We calculated the degree of spin polarisation near the Fermi level and density of states near the Fermi level of 9 crystals of four elements. The method was WC. The calculations ran in SIESTA 5.4.2. Structure relaxation was done separately, with PBEsol. Note the difference between the columns. The mean atomic mass follows from the formula, not from the calculations.

```json
[
  {"crystal": "RbZrFeAs2", "structure": "I-4m2", "degree of spin polarisation (%)": 99, "DOS within 0.2 eV of the Fermi level (states/eV per atom)": 0.489, "mean atomic mass (u)": 76.5},
  {"crystal": "Fe2CoPtB2", "structure": "Cm", "degree of spin polarisation (%)": 48, "DOS within 0.2 eV of the Fermi level (states/eV per atom)": 0.796, "mean atomic mass (u)": 64.6},
  {"crystal": "Mn3Ni3AsP2", "structure": "P-6", "degree of spin polarisation (%)": 55, "DOS within 0.2 eV of the Fermi level (states/eV per atom)": 0.648, "mean atomic mass (u)": 53.1},
  {"crystal": "VMnAsP", "structure": "P3m1", "degree of spin polarisation (%)": 7, "DOS within 0.2 eV of the Fermi level (states/eV per atom)": 0.674, "mean atomic mass (u)": 52.9},
  {"crystal": "Mn2Fe2Ni3Pt", "structure": "Amm2", "degree of spin polarisation (%)": 28, "DOS within 0.2 eV of the Fermi level (states/eV per atom)": 0.899, "mean atomic mass (u)": 74.1},
  {"crystal": "FeCo2Ni2Pt3", "structure": "P4mm", "degree of spin polarisation (%)": 59, "DOS within 0.2 eV of the Fermi level (states/eV per atom)": 1.218, "mean atomic mass (u)": 109.5},
  {"crystal": "La2CoSiO6", "structure": "P4/mmm", "degree of spin polarisation (%)": 69, "DOS within 0.2 eV of the Fermi level (states/eV per atom)": 0.264, "mean atomic mass (u)": 46.1},
  {"crystal": "AlFeSb2O6", "structure": "C2/m", "degree of spin polarisation (%)": 63, "DOS within 0.2 eV of the Fermi level (states/eV per atom)": 0.299, "mean atomic mass (u)": 42.2},
  {"crystal": "MnCo2Ni2Pt3", "structure": "P4mm", "degree of spin polarisation (%)": 18, "DOS within 0.2 eV of the Fermi level (states/eV per atom)": 1.389, "mean atomic mass (u)": 109.4}
]
```

The highest degree of spin polarisation near the Fermi level in the table belongs to RbZrFeAs2, at 99 %. The lowest belongs to VMnAsP, at 7 %. The degree of spin polarisation near the Fermi level and the density of states near the Fermi level tend to move in opposite directions. There may be exceptions. Compare FeCo2Ni2Pt3 with VMnAsP. FeCo2Ni2Pt3 has a degree of spin polarisation near the Fermi level of 59 %, VMnAsP one of 7 %. Still, FeCo2Ni2Pt3 has a higher density of states near the Fermi level, with 1.218 states/eV per atom against 0.674 states/eV per atom. Take the 4 crystals that contain manganese. Their degrees of spin polarisation near the Fermi level average 27 %. The remaining crystals average 68 %.